The ionisation energy, electron affinity and band gap of single layers from calculation

Each of the 9 single layers in the table has been treated with r2SCAN in GPAW, and the ionisation energy, electron affinity and band gap given there are the results of these calculations. Geometries were taken from an earlier relaxation with PBEsol.

```
crystal    ionisation energy (eV)  electron affinity (eV)  band gap (eV)
TiCl3                        5.50                     5.2           0.34
ZrHfSe4                      5.81                     5.1           0.71
ZnBi2S4                      6.21                     4.6           1.57
NaScI4                       6.37                     4.5           1.89
CdI2                         6.61                     3.6           2.97
Pb2TeSe                      4.50                     3.4           1.13
MgCdCl4                      8.27                     3.3           5.01
Na2SnH6S6                    5.92                     2.7           3.17
LuCl3                        8.60                     2.7           5.87
```

No crystal in the table exceeds LuCl3 in ionisation energy (8.60 eV), and none falls below Pb2TeSe (4.50 eV). The table shows a general tendency for the band gap to rise with the ionisation energy, even if individual crystals depart from it.

A comparison of NaScI4 with Na2SnH6S6 runs the other way. With 6.37 eV against 5.92 eV, the ionisation energy of NaScI4 is higher, while its band gap, 1.89 eV against 3.17 eV, is smaller. Taken together, the 3 crystals that contain chlorine reach a mean ionisation energy of 7.46 eV. For the remaining crystals the mean is 5.90 eV.